For 10 point defects in crystals that contain zinc, the table lists maximum shift of a host atom and defect formation energy. These are calculated values, obtained with PBE in VASP.

```
crystal     crystal structure                                                                                 defect  max. shift of a host atom (Å)  defect formation energy (eV)
MgZn2SeS2                P3m1                                                           Mg vacancy, cell of 23 atoms                           0.10                          5.22
MgZn2O3                  P3m1  O vacancy (next to 4 Zn), +0.75% biaxial strain in the (0001) plane, cell of 23 atoms                           0.25                          3.80
Zn4CdSeS4                Imm2                                             Zn vacancy (site 2 of 4), cell of 29 atoms                           0.12                          4.02
Zn5CdO6                  P3m1                                                      Li interstitial, cell of 37 atoms                           0.17                         -0.44
ZrZn4As2P2             P4/mmm                                                    As-on-Zn antisite, cell of 36 atoms                           0.20                          1.78
Zn4CdO5                   R3m                                             Zn vacancy (site 3 of 4), cell of 29 atoms                           0.34                          5.43
MgZn2Cd3S6                 Cm                                             Cd vacancy (site 3 of 3), cell of 23 atoms                           0.15                          3.88
Mg4ZnS5                  C2/m                                             Mg vacancy (site 1 of 2), cell of 29 atoms                           0.13                          4.98
Zn4TeSe2S                P3m1                                                       S interstitial, cell of 33 atoms                           1.11                          1.40
ZnPd2                    Pnma                                                    Pd-on-Zn antisite, cell of 24 atoms                           0.10                          0.24
```

The maximum shift of a host atom and the defect formation energy seem to vary quite independently of each other in these crystals. The defects are all neutral, and their energies refer to atoms exchanged with the pure elements.